Calculated mean nearest-neighbour distance, bulk modulus, density and formation energy for crystals that contain bismuth

Below are the mean nearest-neighbour distance, bulk modulus, density and formation energy of 9 crystals that contain bismuth, all calculated with PBE in GPAW.

| crystal | mean nearest-neighbour distance (Å) | bulk modulus (GPa) | density (g/cm³) | formation energy (eV/atom) |
|---|---|---|---|---|
| AlGa3Bi2As2 (Cm) | 2.57 | 47 | 5.90 | -0.1486 |
| AlGaBiSb (R3m) | 2.72 | 41 | 5.61 | -0.0592 |
| BiSb (rock salt) | 3.19 | 51 | 8.43 | 0.0420 |
| BiSb (P2_1/m) | 2.99 | 32 | 7.93 | 0.0082 |
| AlInBiP (Pmm2) | 2.58 | 49 | 5.42 | -0.1048 |
| Na3Li3Bi2 (P3m1) | 3.01 | 19 | 3.98 | -0.4180 |
| Na2Bi2TeS3 (Cm) | 2.87 | 32 | 5.35 | -0.6803 |
| Ga2BiAs (P3m1) | 2.58 | 45 | 6.17 | -0.1032 |
| NbBi (I4_1md) | 2.89 | 110 | 10.81 | 0.2706 |

Looking at bulk modulus, NbBi comes out highest at 110 GPa and Na3Li3Bi2 lowest at 19 GPa. Crystals with a higher density mostly have a higher bulk modulus as well, though not in every case. Compare BiSb (P2_1/m) with AlInBiP. The density of BiSb (P2_1/m) is higher (7.93 g/cm³ against 5.42 g/cm³), and still its bulk modulus of 32 GPa is lower than that of AlInBiP, which is 49 GPa.